**Calculated minimum direct gap, electron affinity and ionisation energy of films that contain arsenic**

Listed below are the minimum direct gap, electron affinity and ionisation energy of 17 films that contain arsenic. All values were calculated with r2SCAN+rVV10 in VASP. The calculations use structures previously relaxed with r2SCAN.

| crystal | crystal structure | film | minimum direct gap (eV) | electron affinity (eV) | ionisation energy (eV) |
|---|---|---|---|---|---|
| Ga2AsN(11-20) | R3m | 3.6 Å | 2.550 | 3.3 | 5.7 |
| In2AsP(11-20) | P3m1 | 4.2 Å | 2.163 | 3.5 | 5.7 |
| Al3SbAs2(11-20) | P3m1 | 4.1 Å | 2.243 | 3.6 | 5.8 |
| GaAlAs2(11-20) | R3m | 4.0 Å | 2.256 | 3.7 | 5.7 |
| AlInAs2(11-20) | R3m | 8.4 Å | 1.668 | 3.9 | 5.5 |
| Al3BiSbAs(11-20) | P3m1 | 8.6 Å | 1.290 | 4.0 | 5.0 |
| InAs(10-10) | wurtzite | 7.4 Å | 1.097 | 4.1 | 5.2 |
| Ga3AsN2(110) | Cmc2_1 | 10.3 Å | 1.715 | 4.2 | 5.7 |
| BaRu2As2(101) | I4/mmm | 3.9 Å | 0.224 | 4.2 | 4.3 |
| AlGa2As3(11-20) | P3m1 | 10.0 Å | 1.463 | 4.3 | 5.3 |
| Al2InSbAs2(100) | Imm2 | 10.5 Å | 1.193 | 4.3 | 5.1 |
| MgSiAs2(110) | I-42d | 8.4 Å | 1.111 | 4.3 | 5.4 |
| Al2SbAs(11-20) | R3m | 10.5 Å | 1.289 | 4.4 | 5.2 |
| GaInAsN(11-20) | P3m1 | 7.5 Å | 0.808 | 4.5 | 5.3 |
| BeSnAs2(110) | I-42d | 7.9 Å | 1.116 | 4.5 | 5.2 |
| AlInAsP(100) | Pmn2_1 | 6.1 Å | 0.962 | 4.7 | 5.6 |
| RuAs4(010) | P2_1/c | 10.2 Å | 0.313 | 4.8 | 5.0 |

In the table, the largest minimum direct gap belongs to Ga2AsN(11-20) (2.550 eV) and the smallest minimum direct gap to BaRu2As2(101) (0.224 eV). Crystals with a larger electron affinity tend to have a smaller minimum direct gap. Compared with BaRu2As2(101), BeSnAs2(110) has the larger electron affinity (4.5 eV against 4.2 eV), yet its minimum direct gap is larger, at 1.116 eV against 0.224 eV.